## On the mean nearest-neighbour distance and density of crystals of space group P-31m

Collected below are the mean nearest-neighbour distance and density of 9 crystals of space group P-31m, obtained from PET-OMAD-S calculations carried out with UPET 0.3.1. As for the mean atomic mass, it follows from the formula alone and is not a product of the calculations.

```
crystal,mean nearest-neighbour distance (Å),density (g/cm³),mean atomic mass (u)
ZrW5N6,2.18,14.75,91.2
SrBi2O6,2.17,6.96,66.8
Nb2N,2.15,8.37,66.6
BaSb2O6,2.09,5.55,53.0
AlGaIn2O4,2.03,6.61,48.8
SrSb2O6,2.07,5.41,47.5
CaSb2O6,2.05,5.22,42.2
Cr2N,1.91,7.03,39.3
SrAs2O6,1.94,4.84,37.1
```

At the upper end of the mean nearest-neighbour distance values stands ZrW5N6 with 2.18 Å. The lower end is held by Cr2N, with 1.91 Å. Where the mean nearest-neighbour distance is larger, the mean atomic mass is usually higher too. A comparison of SrSb2O6 with AlGaIn2O4 runs the other way. With 2.07 Å against 2.03 Å, the mean nearest-neighbour distance of SrSb2O6 is larger, while its mean atomic mass, 47.5 u against 48.8 u, is lower.